The band gap, elastic constant C33 and longitudinal speed of sound of the 6 crystals that contain zinc in the following table are calculated values, obtained with LDA as implemented in SIESTA 5.4.2.

\begin{tabular}{lrrrr}
\hline
crystal & structure & band gap (eV) & C33 (GPa) & longitudinal speed of sound (km/s) \\
\hline
ZnHgTeSe & P3m1 & 0.000 & 100.43 & 3.20 \\
Zn5Hg2TeS6 & R3m & 0.000 & 131.94 & 4.22 \\
ZnCd2Se3 & P3m1 & 0.638 & 105.77 & 3.90 \\
Zn6TeS5 & P31m & 1.922 & 144.56 & 5.05 \\
MgZnO2 & P3m1 & 1.940 & 150.46 & 6.66 \\
ZnCd2F6 & P-3m1 & 2.932 & 170.55 & 5.20 \\
\hline
\end{tabular}

In general, a higher elastic constant C33 goes along with a larger band gap in this set. Zn5Hg2TeS6 and ZnCd2Se3 go against this: Zn5Hg2TeS6 has the higher elastic constant C33 of the two (131.94 GPa against 105.77 GPa), yet its band gap is smaller (0.000 eV against 0.638 eV). Among the 3 crystals that contain tellurium, the band gap averages 0.641 eV, whereas the others give a mean of 1.837 eV.